## Crystals of space group Pmn2_1 compared by density, band gap, maximum zone-centre phonon frequency without LO shift and mean nearest-neighbour distance

For 6 crystals of space group Pmn2_1, the density, band gap, maximum zone-centre phonon frequency without LO shift and mean nearest-neighbour distance were calculated with r2SCAN, using the unnamed code, and the results are collected in the following table.

\begin{tabular}{lrrrr}
\hline
crystal & density (g/cm³) & band gap (eV) & max. phonon at Γ, no LO shift (cm⁻¹) & mean nearest-neighbour distance (Å) \\
\hline
CsRbPb2I6 & 5.097 & 2.853 & 117.0 & 3.324 \\
CsRbPb2Br6 & 4.958 & 3.246 & 149.7 & 3.103 \\
CsRbPb2Cl6 & 4.312 & 3.675 & 225.1 & 2.953 \\
FeSbI & 7.561 & 0.554 & 255.9 & 2.553 \\
MnCu2SiS4 & 3.817 & 1.236 & 512.6 & 2.211 \\
CdCu2SiS4 & 4.299 & 1.434 & 517.9 & 2.231 \\
\hline
\end{tabular}

The mean nearest-neighbour distance and the density rise together in most cases, though not in every pair of crystals. CsRbPb2Br6 departs from this tendency. Its mean nearest-neighbour distance is larger than that of FeSbI (3.103 Å against 2.553 Å), yet its density is lower (4.958 g/cm³ against 7.561 g/cm³). Of the crystals listed, FeSbI has the highest density, at 7.561 g/cm³, and MnCu2SiS4 the lowest density, at 3.817 g/cm³. The series CsRbPb2Cl6 4.312 g/cm³, CsRbPb2Br6 4.958 g/cm³, CsRbPb2I6 5.097 g/cm³, in which one element descends its group, shows a density that increases throughout. A calculation of this type says nothing about whether a given crystal can be made, and some of those listed here exist only on paper.